### A look at density, volume per atom and minimum direct gap in crystals that contain titanium

Here are 9 crystals that contain titanium, with their density, volume per atom and minimum direct gap as calculated with TM using VASP 6.6.1. Not every crystal listed here is guaranteed to be makeable. Calculations of this kind cannot settle that, and some exist only on paper.

| crystal | structure | density (g/cm³) | volume per atom (Å³) | minimum direct gap (eV) |
|---|---|---|---|---|
| TiSi3O8 | Cmmm | 4.2 | 8.5 | 1.84 |
| Hf3TiO8 | Immm | 8.2 | 12.0 | 2.69 |
| Ti2N2O | I4/mmm | 3.2 | 14.3 | 1.14 |
| Ba2HfTiO6 | P4mm | 7.2 | 13.7 | 2.59 |
| Ba2ZrTiS6 | Fm-3m | 4.3 | 23.5 | 0.15 |
| MgTiN2 | R-3m | 4.3 | 9.8 | 1.53 |
| TiSi2C3 | P3m1 | 3.5 | 11.2 | 1.24 |
| Ba2ZrTiO6 | Fm-3m | 6.1 | 13.8 | 2.46 |
| TiSnO4 | I4_1md | 5.6 | 11.4 | 1.84 |

Looking at minimum direct gap alone, Hf3TiO8 leads with 2.69 eV, and Ba2ZrTiS6 trails with 0.15 eV. Where the minimum direct gap is larger, the density is mostly higher too. Not every pair fits. With a minimum direct gap of 1.24 eV, TiSi2C3 is ahead of Ba2ZrTiS6 at 0.15 eV, but its density of 3.5 g/cm³ is lower than the 4.3 g/cm³ of Ba2ZrTiS6. Among the 6 crystals that contain oxygen, the mean minimum direct gap is 2.09 eV. For all the others it is 0.97 eV.